**Worked example: the surface energy and mean nearest-neighbour distance of films that contain nickel**

We begin with a table of 10 films that contain nickel. It shows the surface energy and mean nearest-neighbour distance of each crystal, calculated in SIESTA 5.4.2 with PBE.

| crystal | crystal structure | film | surface energy (J/m²) | mean nearest-neighbour distance (Å) |
|---|---|---|---|---|
| VNiF(11-20) | R3m | 6.6 Å | 1.4 | 2.1327 |
| NiPtSi2(100) | Pmn2_1 | 3.5 Å | 1.7 | 2.2829 |
| Ni2PI(100) | Pmn2_1 | 7.0 Å | 0.1 | 2.2892 |
| NiPdGe2(010) | Pmn2_1 | 11.3 Å | 1.4 | 2.4637 |
| LiNiSO(11-20) | R3m | 4.6 Å | 0.8 | 1.9657 |
| Zn2NiCu(110) | P4/mmm | 7.7 Å | 1.8 | 2.4867 |
| NiCuRu2(11-20) | R-3m | 7.8 Å | 2.6 | 2.5101 |
| TiNiCu(110) | I4mm | 4.4 Å | 1.9 | 2.3827 |
| NiSi(110) | Pnma | 8.4 Å | 2.0 | 2.2477 |
| NiAu3(111) | Cu3Au type | 4.6 Å | 1.2 | 2.6886 |

The surface energy does not follow the mean nearest-neighbour distance in any clear way here. Compare NiPtSi2(100) with Ni2PI(100). With a mean nearest-neighbour distance of 2.2829 Å and 2.2892 Å respectively, they are very close in this respect, whereas the surface energy is 1.7 J/m² for NiPtSi2(100) and 0.1 J/m² for Ni2PI(100).